This table covers 10 crystals of space group R3c that contain oxygen. For each of them it gives the minimum optical phonon frequency, bulk modulus, mean nearest-neighbour distance and lattice parameter c. The values come from SevenNet-l3i5 calculations run in SevenNet.

```
crystal  min. optical phonon at Γ (cm⁻¹)  bulk modulus (GPa)  mean nearest-neighbour distance (Å)   c (Å)
AlGaO3                               172              211.18                               1.9006  13.340
RuBiO3                                80              138.29                               2.1292  13.343
ScAlO3                               228              184.91                               1.9308  13.354
InFeO3                               123              163.96                               2.0293  14.177
NiSnO3                               139              160.97                               2.0549  14.212
MnSnO3                               125              151.95                               2.0880  14.335
HfZnO3                                44              146.49                               2.0045  14.426
HfMnO3                               118              168.58                               2.0682  14.444
ZrNiO3                               146              163.00                               2.0676  14.494
ZrZnO3                                60              145.19                               2.0272  14.576
```

The table shows a tendency. A higher bulk modulus usually comes with a higher minimum optical phonon frequency. Compare HfMnO3 with NiSnO3. HfMnO3 has the higher bulk modulus of the two, 168.58 GPa against 160.97 GPa. Its minimum optical phonon frequency is still lower, 118 cm⁻¹ against 139 cm⁻¹. This pair is an exception. A further counterexample is HfZnO3 compared with RuBiO3. The bulk modulus of HfZnO3 is 146.49 GPa. The bulk modulus of RuBiO3 is 138.29 GPa. Even so, the minimum optical phonon frequency of HfZnO3 is lower: 44 cm⁻¹ for HfZnO3 against 80 cm⁻¹ for RuBiO3. No crystal in the table exceeds the bulk modulus of AlGaO3, which is 211.18 GPa. None falls below that of RuBiO3, which is 138.29 GPa.